# Calculated work function and maximum atomic spin moment for films that contain silver

For 8 films that contain silver the work function and maximum atomic spin moment were computed with PBE, using SIESTA, and the results are listed below. The atomic positions and cell shapes were taken from a prior PBEsol relaxation.

| crystal | crystal structure | film | work function (eV) | max. spin moment of an atom (μB) |
|---|---|---|---|---|
| CoAgIr(100) | Imm2 | 4.0 Å | 3.8 | 2.104 |
| TiAg2Au(110) | P4/mmm | 4.8 Å | 4.0 | 1.227 |
| Ni2Ag3(100) | – | 8 Å, Ag at the surface | 4.4 | 0.339 |
| CoNiAg4Sn2(100) | – | 9 Å, Co at the surface | 4.4 | 1.393 |
| NiAg(110) | CsCl type | 8.5 Å | 4.5 | 0.479 |
| Ni2CuAg2(100) | – | 8 Å, Cu at the surface | 4.6 | 0.217 |
| Ni2Ag2Au(100) | – | 8 Å, Au at the surface | 4.7 | 0.408 |
| CrAgS2(11-20) | R3m | 3.5 Å | 4.8 | 2.867 |

In this table there is no clear relation between the maximum atomic spin moment and the work function. Of all the entries, CrAgS2(11-20) comes out with the largest maximum atomic spin moment (2.867 μB) and Ni2CuAg2(100) with the smallest (0.217 μB).